This memo covers 12 hafnium vacancies in crystals that contain oxygen. For each one the table gives the maximum atomic spin moment and maximum shift of a host atom, calculated with PBEsol in the unnamed plane-wave code.

```
crystal     crystal structure                                              defect  max. spin moment of an atom (μB)  max. shift of a host atom (Å)
ScHfTaO6               P4_2nm                        Hf vacancy, cell of 35 atoms                              0.92                            0.7
SrHfO3                   Pnma                        Hf vacancy, cell of 39 atoms                              0.43                            0.3
HfSiO4                  F-43m                        Hf vacancy, cell of 23 atoms                              0.61                            0.8
ZrHfO4                  P-4m2                        Hf vacancy, cell of 23 atoms                              0.62                            0.3
Hf2N2O                   C2/m  Hf vacancy (next to 4 N and 3 O), cell of 29 atoms                              0.27                            1.1
Hf2SiGeO8               I-4m2          Hf vacancy (site 2 of 2), cell of 47 atoms                              0.31                            0.3
HfCdO3                    R3c                        Hf vacancy, cell of 69 atoms                              0.38                            0.8
HfSnO4                P-42_1m                        Hf vacancy, cell of 47 atoms                              0.48                            0.2
HfTiO4                     Pc                        Hf vacancy, cell of 23 atoms                              0.52                            0.8
Ba3ZrHf2O9             P4/mmm                        Hf vacancy, cell of 29 atoms                              0.48                            0.2
ZrHf3O8                 P-4m2          Hf vacancy (site 2 of 2), cell of 47 atoms                              0.58                            0.2
Y2Hf2O7                  C2/m                        Hf vacancy, cell of 32 atoms                              0.78                            0.9
```

The maximum atomic spin moment ranges from 0.27 μB for the Hf vacancy in Hf2N2O to 0.92 μB for the Hf vacancy in ScHfTaO6. Within this table, the maximum atomic spin moment does not follow the maximum shift of a host atom in either direction.